Here we look at 10 films with (100) faces that contain gallium. Their density of states near the Fermi level and work function, given in the table, come from calculations with PBE carried out in VASP.

| crystal | crystal structure | film | DOS within 0.2 eV of the Fermi level (states/eV per atom) | work function (eV) |
|---|---|---|---|---|
| Zr9Ga2Si4(100) | – | 11 Å, Ga at the surface | 1.055 | 3.660 |
| TiGa3(100) | I4/mmm | 5.7 Å | 0.820 | 4.303 |
| Ti5Al9Ga6(100) | – | 10 Å, Ga at the surface | 0.722 | 4.316 |
| Ca3Al2GaSb(100) | Imm2 | 4.3 Å | 0.715 | 3.579 |
| TaGa3(100) | I4/mmm | 5.8 Å | 0.673 | 4.429 |
| Ta2Ga3(100) | – | 10 Å, Ga at the surface | 0.579 | 4.188 |
| Ta6Ga7In2(100) | – | 10 Å, In at the surface | 0.568 | 4.070 |
| KZn2Ga2(100) | P4/nmm | 6.7 Å | 0.520 | 3.054 |
| GaSn(100) | I-4m2 | 11.1 Å | 0.516 | 4.083 |
| Ga3Co(100) | P4_2/mnm | 15.7 Å | 0.510 | 4.478 |

Sorting the crystals by work function leaves the density of states near the Fermi level scattered, so within this table the two are not clearly related.